We compute the Fermi velocities of 17 crystals of two elements with revPBE, using GPAW, and collect the results in the table. Before these calculations, we relax the crystal structures with PBE. The mean atomic mass does not come from the calculations but follows from the formula.

| crystal | structure | mean atomic mass (u) | mean Fermi velocity (×10⁵ m/s) |
|---|---|---|---|
| YAu | CsCl type | 143 | 6.054 |
| CuRu2 | P4/mmm | 89 | 3.726 |
| NbMn | R-3m | 74 | 4.499 |
| TiMo | Cmmm | 72 | 4.364 |
| Fe3Pd | Cu3Au type | 68 | 3.071 |
| Co2Cu | P4/mmm | 60 | 2.408 |
| SnH | P4_2/mmc | 60 | 10.354 |
| Fe2Ni | I4/mmm | 57 | 3.626 |
| SrMg | CsCl type | 56 | 4.765 |
| NbC | zinc blende | 52 | 5.291 |
| MnS | rock salt | 43 | 4.976 |
| GeC | rock salt | 42 | 7.109 |
| GeC | WC type | 42 | 10.179 |
| VSi | Amm2 | 40 | 4.337 |
| TiSi | Cmmm | 38 | 4.322 |
| FeO | rock salt | 36 | 3.056 |
| TiN | rock salt | 31 | 6.984 |

The mean atomic mass does not follow the Fermi velocity in any clear way here. The mean Fermi velocity reaches 7.526 ×10⁵ m/s among the 3 crystals that contain carbon and 4.753 ×10⁵ m/s among the rest. The table places SnH at the top in Fermi velocity, with 10.354 ×10⁵ m/s, and Co2Cu at the bottom, with 2.408 ×10⁵ m/s.